## Results for crystals that contain tantalum: shear modulus, formation energy, bulk modulus and elastic constant C13

Below are 7 crystals that contain tantalum with their shear modulus, formation energy, bulk modulus and elastic constant C13, each calculated with r2SCAN using the unnamed code.

| crystal | structure | shear modulus (GPa) | formation energy (eV/atom) | bulk modulus (GPa) | C13 (GPa) |
|---|---|---|---|---|---|
| TiTaMo | P3m1 | 65.38 | -0.096 | 188 | 139.33 |
| TaPt4 | I4/m | 96.26 | -0.593 | 276 | 230.92 |
| Ta2VMoC2 | P3m1 | 134.41 | -0.535 | 262 | 146.45 |
| TaSi2 | P6_422 | 156.98 | -0.459 | 196 | 92.18 |
| Zr2TaC2N | P3m1 | 178.91 | -1.201 | 265 | 159.12 |
| TaNb2VC4 | I-4m2 | 215.92 | -0.642 | 316 | 136.59 |
| TaNb2N3 | R32 | 239.27 | -1.336 | 341 | 142.06 |

Crystals with a higher shear modulus mostly have a lower formation energy, though the trend is not strict. Compare TaSi2 and TaPt4. The shear modulus is higher for TaSi2 (156.98 GPa against 96.26 GPa), but the formation energy of TaSi2 is higher (-0.459 eV/atom against -0.593 eV/atom), contrary to the trend. The shear modulus spans from 65.38 GPa for TiTaMo to 239.27 GPa for TaNb2N3.